## Results for point defects in crystals that contain molybdenum: outward shift of the neighbours and maximum shift of a host atom

This table holds calculated values of the outward shift of the neighbours and maximum shift of a host atom for 7 point defects in crystals that contain molybdenum, obtained with CHGNet 0.3.0 in the chgnet package.

| crystal | crystal structure | defect | mean outward shift of neighbours (Å) | max. shift of a host atom (Å) |
|---|---|---|---|---|
| Ba2ZnMoO6 | Fm-3m | Zn vacancy, cell of 39 atoms | 0.1 | 0.083 |
| TaMoSe2S2 | – | Ta vacancy, sheet, cell of 35 atoms | −0.1 | 0.185 |
| Sr2ZnMoO6 | I4/m | O vacancy (6-fold site), cell of 29 atoms | 0.2 | 0.198 |
| WMoSi3Ge | P4mm | W-on-Ge antisite, cell of 24 atoms | 0.0 | 0.218 |
| WMoO6 | P4mm | O vacancy (next to 1 W), −1.5% biaxial strain in the (001) plane, cell of 31 atoms | 0.5 | 0.519 |
| W3MoO12 | P4mm | W vacancy (site 2 of 3), cell of 31 atoms | −0.4 | 1.741 |
| MgMo2P2O10 | P1 | Mo vacancy (site 2 of 2), cell of 29 atoms | 0.2 | 2.014 |

The maximum shift of a host atom is largest for the Mo vacancy in MgMo2P2O10, at 2.014 Å, and smallest for the Zn vacancy in Ba2ZnMoO6, at 0.083 Å. The table shows no clear relation between the maximum shift of a host atom and the outward shift of the neighbours.